In this example, 12 films with (001) faces that contain oxygen are compared. Their minimum direct gap, ionisation energy and electron affinity were calculated with PBE, using VASP. For the relaxation of the crystal structures, which was done before these calculations, PBEsol had been used.

\begin{tabular}{lrrrrr}
\hline
crystal & crystal structure & film & minimum direct gap (eV) & ionisation energy (eV) & electron affinity (eV) \\
\hline
CdSnO3(001) & C2/m & 21.1 Å & 1.0 & 6.91 & 6.013 \\
TiO2(001) & P4\_2/mnm & 7.4 Å & 1.7 & 5.67 & 4.105 \\
Bi2O3(001) & Pccn & 8.4 Å & 1.8 & 6.35 & 4.589 \\
Al4GeO8(001) & C2/m & 22.7 Å & 2.1 & 6.62 & 4.519 \\
ScNbO4(001) & P2/c & 7.6 Å & 2.8 & 6.48 & 3.699 \\
HfTiO4(001) & P2/c & 5.0 Å & 2.9 & 6.01 & 3.163 \\
SiO2(001) & P4\_12\_12 & 5.2 Å & 3.3 & 7.90 & 4.625 \\
Al2Ge2O7(001) & C2/c & 13.7 Å & 3.4 & 7.88 & 4.437 \\
Hf3Si2O10(001) & – & 8 Å, Si at the surface & 3.5 & 7.25 & 3.814 \\
LiAlO2(001) & P4\_12\_12 & 7.8 Å & 3.8 & 6.29 & 2.472 \\
ScTaO4(001) & C2/m & 6.5 Å & 4.1 & 6.59 & 2.666 \\
ZrSiO4(001) & I4\_1/a & 5.2 Å & 4.2 & 7.37 & 3.147 \\
\hline
\end{tabular}

Of all crystals in the table, CdSnO3(001) has the largest electron affinity, 6.013 eV, while LiAlO2(001) has the smallest electron affinity, 2.472 eV. A larger electron affinity mostly goes with a smaller minimum direct gap in this table, but not in every case. Not all crystals follow the trend, as SiO2(001) and TiO2(001) show. The electron affinity is larger for SiO2(001) (4.625 eV versus 4.105 eV), but the minimum direct gap of SiO2(001), 3.3 eV, is larger than that of TiO2(001), 1.7 eV. Another exception is seen when Al2Ge2O7(001) is compared with ScNbO4(001). Although the electron affinity of Al2Ge2O7(001) is larger (4.437 eV versus 3.699 eV), the minimum direct gap of Al2Ge2O7(001) is larger, with 3.4 eV against 2.8 eV.